Formation energy and net spin moment per atom of crystals of space group P3m1

We calculated the formation energy and net spin moment per atom of 6 crystals of space group P3m1 with r2SCAN+rVV10, using VASP, and list them in the table. The mean atomic mass listed here follows from the formula and is not an outcome of the calculations. These results say nothing about whether every crystal listed can be synthesised, and some are known only as computed structures.

| crystal | mean atomic mass (u) | formation energy (eV/atom) | net moment per atom (μB) |
|---|---|---|---|
| NiH2O2 | 18.54 | -0.89 | 0.4 |
| V4Te7Se | 97.99 | -0.45 | 0.3 |
| VCrSe2S2 | 54.17 | -0.76 | 0.2 |
| VWSe2S2 | 76.14 | -0.70 | 0.2 |
| ReW3Te4Se4 | 130.33 | -0.22 | 0.1 |
| VW3Te4Se4 | 119.06 | -0.39 | 0.1 |

Crystals with a higher mean atomic mass tend to have a smaller net spin moment per atom. Not every pair fits, however. Compared with VCrSe2S2, V4Te7Se has the higher mean atomic mass, 97.99 u against 54.17 u, and still its net spin moment per atom of 0.3 μB is larger than the 0.2 μB of VCrSe2S2. If we separate the 3 crystals that contain tungsten from the rest, their mean net spin moment per atom is 0.1 μB, compared with 0.3 μB for the rest.